Below are the density and mean nearest-neighbour distance of 14 crystals that contain mercury, as calculated using LAK in VASP 6.6.1. The mean atomic mass is derived from the formula, not from the calculations.

| crystal | structure | density (g/cm³) | mean nearest-neighbour distance (Å) | mean atomic mass (u) |
|---|---|---|---|---|
| ZrHgN2 | R-3m | 9.38 | 2.3420 | 79.96 |
| YHg | CsCl type | 8.98 | 3.2643 | 144.75 |
| Hg2TeSe | P3m1 | 7.25 | 2.7866 | 151.94 |
| HgTe | zinc blende | 7.18 | 2.9109 | 164.09 |
| Hg5SeS4 | I-4m2 | 7.08 | 2.6328 | 121.02 |
| CdHg3Se4 | R3m | 6.85 | 2.7236 | 128.76 |
| CdHg2Se3 | Cmc2_1 | 6.66 | 2.7108 | 125.08 |
| CdHg3SeS3 | Amm2 | 6.52 | 2.6169 | 111.17 |
| CdHg2S3 | P3m1 | 6.18 | 2.6028 | 101.63 |
| Hg2S | Pn-3m | 6.09 | 2.6768 | 144.41 |
| CdHgSeS | Pmm2 | 6.07 | 2.6331 | 106.01 |
| Cr2HgS4 | spinel | 5.03 | 2.4709 | 61.83 |
| RbHgBr3 | cubic perovskite | 4.84 | 3.0582 | 105.15 |
| MgHgS2 | R3m | 4.79 | 2.4927 | 72.25 |

A higher mean atomic mass tends to go with a larger mean nearest-neighbour distance, although not in every case. Compare Hg2S with RbHgBr3: mean atomic mass 144.41 u against 105.15 u, mean nearest-neighbour distance 2.6768 Å against 3.0582 Å. Here the higher mean atomic mass comes with a smaller mean nearest-neighbour distance, contrary to the tendency. The largest mean nearest-neighbour distance belongs to YHg (3.2643 Å) and the smallest to ZrHgN2 (2.3420 Å).